Comparison of crystals that contain iron by calculated net spin moment per atom and degree of spin polarisation near the Fermi level

For 7 crystals that contain iron, the net spin moment per atom and degree of spin polarisation near the Fermi level were calculated with LDA using VASP 6.6.1, and the results are given in the table.

| crystal | structure | net moment per atom (μB) | degree of spin polarisation (%) |
|---|---|---|---|
| FeNi | P4/mmm | 1.5 | 5.75 |
| Fe3NiO | Pm-3m | 1.4 | 47.89 |
| FeCoNiPt | Pmmm | 1.3 | 15.23 |
| Fe7CuC2 | P4/mmm | 1.3 | 18.18 |
| Fe3NiN | Pm-3m | 1.0 | 48.77 |
| ZnFeTe2 | R3m | 0.7 | 67.21 |
| Fe3RuSn4 | R3 | 0.5 | 78.90 |

In most cases, the degree of spin polarisation near the Fermi level is lower where the net spin moment per atom is larger. An exception to this tendency is provided by Fe3NiO and FeCoNiPt: Fe3NiO has the larger net spin moment per atom of the two (1.4 μB against 1.3 μB), yet its degree of spin polarisation near the Fermi level (47.89 %) is higher than that of FeCoNiPt (15.23 %).

The largest net spin moment per atom in the table is found for FeNi (1.5 μB), and the smallest net spin moment per atom for Fe3RuSn4 (0.5 μB). For the remaining crystals the mean net spin moment per atom is 0.8 μB, whereas for the 4 crystals that contain nickel it is 1.3 μB.